Using LDA in Quantum ESPRESSO, the maximum gap near the Fermi level and maximum atomic spin moment were calculated for 17 point defects in crystals that contain oxygen, and the results are tabulated below.

```
crystal    crystal structure                                               defect  max. gap near the Fermi level (eV)  max. spin moment of an atom (μB)
MgZnO2                 P-4m2                           Mn-doped, cell of 32 atoms                               1.061                               3.7
TaNbO5                Pmn2_1                                                10% N                               0.589                               0.7
HfO2                P4_2/mnm                         Hf vacancy, cell of 23 atoms                               4.002                               0.6
ZrHfTi2O8                 Pm                                              12.5% N                               1.987                               0.5
YClO                  P4/nmm                          Y vacancy, cell of 23 atoms                               4.315                               0.5
AlGaIn2O6              P-6m2                            N-doped, cell of 40 atoms                               1.519                               0.4
Be5CdO6                   Cm           Be vacancy (site 3 of 5), cell of 35 atoms                               2.876                               0.4
SnSiO4                    Pc                            B-doped, cell of 24 atoms                               1.396                               0.3
GaInO3                   R3c                         Ga vacancy, cell of 39 atoms                               1.972                               0.3
Si2GeO6                   C2                           Sb-doped, cell of 36 atoms                               2.539                               0.2
InCuO2              P6_3/mmc                                              6.25% N                               0.545                               0.2
SiO2                  P3_221                            B-doped, cell of 27 atoms                               5.617                               0.2
BaAu2O4               I4_1/a                         Ba vacancy, cell of 27 atoms                               1.371                               0.1
Zn2GeSnO6                 R3                                               25% Li                               2.384                               0.1
Li2NbBiO6                 R3                           Ti-doped, cell of 40 atoms                               1.830                               0.1
NaLiNb2O6                 R3                         Li vacancy, cell of 39 atoms                               2.907                               0.1
Sr3Ca2O5                C2/m  O vacancy (next to 1 Ca and 5 Sr), cell of 29 atoms                               2.879                               0.0
```

- Of all the entries, B-doped SiO2 has the largest maximum gap near the Fermi level, at 5.617 eV. The smallest maximum gap near the Fermi level, 0.545 eV, is found for InCuO2 with 6.25% N.
- In this table the maximum atomic spin moment and the maximum gap near the Fermi level show no clear relation.
- The 3 crystals that contain indium have a mean maximum gap near the Fermi level of 1.345 eV, against 2.554 eV for the others.